This table covers 9 crystals of space group P-6m2. Their minimum optical phonon frequency, band gap and maximum zone-centre phonon frequency without LO shift were obtained from calculations with PBE+D4 in CP2K 2026.2.

| crystal | min. optical phonon at Γ (cm⁻¹) | band gap (eV) | max. phonon at Γ, no LO shift (cm⁻¹) |
|---|---|---|---|
| GaTe | -50.75 | 0.19 | 327.72 |
| La2Se2S | -76.11 | 1.03 | 325.77 |
| GaBAsN | -133.49 | 0.00 | 915.88 |
| GaTlS2 | 27.94 | 0.22 | 349.16 |
| In2SeS | 21.42 | 0.37 | 275.93 |
| AlBAsN | -123.27 | 0.00 | 957.46 |
| AlBAs2 | -236.07 | 0.00 | 565.53 |
| GaInSe2 | 32.73 | 0.32 | 280.01 |
| InBAsN | -99.61 | 0.00 | 719.43 |

A close match in maximum zone-centre phonon frequency without LO shift between GaTe (327.72 cm⁻¹) and La2Se2S (325.77 cm⁻¹) does not extend to the band gap, which is 0.19 eV and 1.03 eV respectively. In most pairs of crystals, the one whose maximum zone-centre phonon frequency without LO shift is higher has the smaller band gap. Take La2Se2S and In2SeS. The maximum zone-centre phonon frequency without LO shift of La2Se2S is higher, 325.77 cm⁻¹ against 275.93 cm⁻¹, but its band gap, 1.03 eV, is larger than that of In2SeS, 0.37 eV. A mean band gap of 0.57 eV applies to the 3 crystals that contain selenium, while the rest average 0.07 eV.

In the table, negative phonon frequencies denote imaginary frequencies, which indicate that the structure is not stable in this form.